Here are 14 crystals that contain yttrium, with their band gaps as calculated with r2SCAN using GPAW 26.7.0. Unlike the other columns, the mean atomic mass needs no calculation, since the formula alone fixes it.

\begin{tabular}{lrrr}
\hline
crystal & structure & mean atomic mass (u) & band gap (eV) \\
\hline
YNbO4 & Imm2 & 40.97 & 4.4 \\
Y3ScO6 & Cmc2\_1 & 40.77 & 4.3 \\
YSc2AlO6 & R32 & 30.18 & 4.2 \\
Y2O3 & Pccn & 45.16 & 3.7 \\
YAuO2 & P6\_3/mmc & 79.47 & 3.1 \\
NaCaYCu2S4 & P-42m & 45.26 & 1.6 \\
Y2CdS4 & spinel & 59.78 & 1.6 \\
Y2O3 & P4\_2/mcm & 45.16 & 0.9 \\
YSc2N3 & P-3m1 & 36.81 & 0.4 \\
Y5Si3 & P6\_3/mcm & 66.10 & 0.0 \\
LiY2Pt & Heusler & 94.96 & 0.0 \\
YZn & R-3m & 77.14 & 0.0 \\
Y3Pd4 & R-3 & 98.91 & 0.0 \\
YSc2As3 & P4/mmm & 67.26 & 0.0 \\
\hline
\end{tabular}

Take Y2O3 (Pccn) and NaCaYCu2S4. Their mean atomic masses almost coincide at 45.16 u and 45.26 u, but their band gaps, 3.7 eV and 1.6 eV, are clearly apart. Where the mean atomic mass is higher, the band gap is mostly smaller. Not every pair fits. With a mean atomic mass of 79.47 u, YAuO2 is ahead of YSc2N3 at 36.81 u, but its band gap of 3.1 eV is larger than the 0.4 eV of YSc2N3. The 6 crystals that contain oxygen have a mean band gap of 3.4 eV, the others one of 0.5 eV.